## Sodium-doped crystals and their change in volume per atom, substitution energy and distance to the site's neighbours

Listed here are 8 sodium-doped crystals with their change in volume per atom, substitution energy and distance to the site's neighbours, each obtained from a PBEsol calculation in GPAW.

```
crystal    crystal structure                      defect  change in volume (%)  substitution energy (eV)  mean distance to neighbours (Å)
SrGaGeH                 P3m1  Na-doped, cell of 36 atoms                   0.1                       2.1                            2.423
LiC                     Immm  Na-doped, cell of 32 atoms                   3.4                       0.8                            2.502
LiBr                wurtzite  Na-doped, cell of 36 atoms                   1.9                       0.2                            2.778
CdAs2                 I4_122  Na-doped, cell of 24 atoms                   1.7                       0.1                            2.829
BaSrAlGa3               P3m1  Na-doped, cell of 24 atoms                  -1.0                       1.4                            3.429
SrAl4                 I4/mmm  Na-doped, cell of 25 atoms                  -0.8                       1.5                            3.461
K4HgP2                  R-3m  Na-doped, cell of 28 atoms                  -1.5                       0.3                            3.546
K3LiGe4                 Pnma  Na-doped, cell of 32 atoms                  -1.1                       0.4                            3.783
```

At 2.1 eV, the substitution energy of Na-doped SrGaGeH is the highest in the set, while Na-doped CdAs2 comes lowest with 0.1 eV. Here, substitution energy seems unrelated to distance to the site's neighbours. For the rest of the table the mean substitution energy is 0.4 eV, whereas the 3 crystals that contain strontium average 1.7 eV. Defect energies are given for neutral defects, with atoms exchanged with the pure elements.